### Calculated distance to the site's neighbours, change in volume per atom and gap between filled and empty levels of germanium-doped crystals

Here we compare 10 germanium-doped crystals. For each, the table gives the distance to the site's neighbours, change in volume per atom and gap between filled and empty levels. These were calculated with r2SCAN+rVV10, using VASP.

```json
[
  {"crystal": "Lu4P2S3", "crystal structure": "P-6m2", "defect": "Ge-doped, cell of 27 atoms", "mean distance to neighbours (Å)": 3.095, "change in volume (%)": 1.076, "gap between filled and empty levels (eV)": 0.00},
  {"crystal": "Al3GaO6", "crystal structure": "R3", "defect": "Ge-doped, cell of 40 atoms", "mean distance to neighbours (Å)": 2.063, "change in volume (%)": 2.181, "gap between filled and empty levels (eV)": 0.48},
  {"crystal": "Bi2SeO5", "crystal structure": "Aem2", "defect": "Ge-doped, cell of 32 atoms", "mean distance to neighbours (Å)": 1.823, "change in volume (%)": -0.610, "gap between filled and empty levels (eV)": 1.20},
  {"crystal": "BN", "crystal structure": "P-6m2", "defect": "Ge-doped, cell of 36 atoms", "mean distance to neighbours (Å)": 1.797, "change in volume (%)": 9.046, "gap between filled and empty levels (eV)": 1.29},
  {"crystal": "WTe2", "crystal structure": "P6_3/mmc", "defect": "Ge-doped, cell of 24 atoms", "mean distance to neighbours (Å)": 2.495, "change in volume (%)": -0.211, "gap between filled and empty levels (eV)": 0.52},
  {"crystal": "HgCN2", "crystal structure": "P2_1/c", "defect": "Ge-doped, cell of 32 atoms", "mean distance to neighbours (Å)": 1.944, "change in volume (%)": 4.722, "gap between filled and empty levels (eV)": 0.00},
  {"crystal": "BiSb3Se6", "crystal structure": "R3m", "defect": "Ge-doped, cell of 30 atoms", "mean distance to neighbours (Å)": 2.825, "change in volume (%)": -2.006, "gap between filled and empty levels (eV)": 0.00},
  {"crystal": "PbO", "crystal structure": "P4/nmm", "defect": "Ge-doped, cell of 32 atoms", "mean distance to neighbours (Å)": 2.041, "change in volume (%)": -2.142, "gap between filled and empty levels (eV)": 1.25},
  {"crystal": "Nb6As5P", "crystal structure": "C2", "defect": "Ge-doped, cell of 36 atoms", "mean distance to neighbours (Å)": 2.644, "change in volume (%)": 0.037, "gap between filled and empty levels (eV)": 0.00},
  {"crystal": "Sn2Sb2Te4S", "crystal structure": "P-3m1", "defect": "Ge-doped, cell of 36 atoms", "mean distance to neighbours (Å)": 3.037, "change in volume (%)": -1.799, "gap between filled and empty levels (eV)": 0.00}
]
```

Crystals with a larger gap between filled and empty levels mostly have a smaller distance to the site's neighbours. This is a tendency, not a strict rule. An exception appears with Ge-doped WTe2 and Ge-doped HgCN2. Of the two, Ge-doped WTe2 has the larger gap between filled and empty levels: 0.52 eV versus 0.00 eV. Its distance to the site's neighbours, however, is larger: 2.495 Å versus 1.944 Å. Consider the 3 crystals that contain oxygen. Their gap between filled and empty levels averages 0.98 eV. For all other crystals, the average is 0.26 eV.